# Effective hole mass, formation energy, volume per atom and band gap of crystals of space group Pm

For 10 crystals of space group Pm, this entry gives effective hole mass, formation energy, volume per atom and band gap as obtained from LAK calculations in VASP 6.6.1.

| crystal | hole mass (mₑ) | formation energy (eV/atom) | volume per atom (Å³) | band gap (eV) |
|---|---|---|---|---|
| Al5Ga2In3As10 | 0.21 | −0.5044 | 25.4 | 1.223 |
| Al3InAs2P2 | 0.32 | −0.6010 | 23.5 | 2.227 |
| ZnGa2SnN4 | 0.42 | −0.3777 | 12.9 | 0.823 |
| Al3BAs2P2 | 0.43 | −0.4048 | 19.6 | 1.354 |
| Ga2InBN4 | 0.46 | −0.3354 | 11.3 | 1.867 |
| ScGa2BN4 | 0.48 | −0.7769 | 11.0 | 2.812 |
| ScZnAlSnN4 | 0.59 | −0.8507 | 13.3 | 1.427 |
| AlGa2BN4 | 0.60 | −0.8572 | 9.9 | 3.667 |
| BaTiSnPbO6 | 1.49 | −2.5912 | 13.7 | 2.982 |
| Sc2ZnSnN4 | 2.37 | −0.9630 | 14.5 | 1.397 |

The formation energy and the effective hole mass mostly move in opposite directions in this table. Against the trend, Ga2InBN4 combines a higher formation energy than Al5Ga2In3As10 (−0.3354 eV/atom versus −0.5044 eV/atom) with a larger effective hole mass (0.46 mₑ versus 0.21 mₑ). Of the crystals listed, Ga2InBN4 has the highest formation energy, −0.3354 eV/atom, and BaTiSnPbO6 the lowest, −2.5912 eV/atom. The 4 crystals that contain tin have a mean formation energy of −1.1957 eV/atom. The others average −0.5799 eV/atom.